# Minimum direct gaps in a set of crystals of two elements

The table below lists the minimum direct gaps of 15 crystals of two elements, as calculated with DD-RSH-CAM in VASP. The atomic positions and cell shapes had been optimized beforehand with r2SCAN+D3(BJ). Unlike the other columns, the mean atomic mass is determined by the formula alone and was not calculated.

```
crystal           mean atomic mass (u)  minimum direct gap (eV)
CO2 (R-3c)                          15                    12.46
CO2 (Pnma)                          15                    12.41
CO2 (Pbcn)                          15                    12.40
BeS (P-3m1)                         21                     6.49
CS2 (Pbcn)                          25                     5.30
CS2 (R-3c)                          25                     5.35
BeSe (P-3m1)                        44                     5.70
Se2C (R-3c)                         57                     4.06
Se2C (Pnma)                         57                     4.31
Se2C (Pbcn)                         57                     3.94
SnS2 (P6_3mc)                       61                     2.65
BeTe (P-3m1)                        68                     3.57
HfS2 (CdI2 type)                    81                     2.80
Te2C (Pbcn)                         89                     1.70
Te2C (Pnma)                         89                     1.92
```

The minimum direct gap ranges from 1.70 eV for Te2C (Pbcn) to 12.46 eV for CO2 (R-3c). As a rule, those crystals whose mean atomic mass is higher have a minimum direct gap that is smaller. Not every crystal fits. BeSe has a higher mean atomic mass than CS2 (Pbcn) (44 u against 25 u), but a larger minimum direct gap (5.70 eV against 5.30 eV).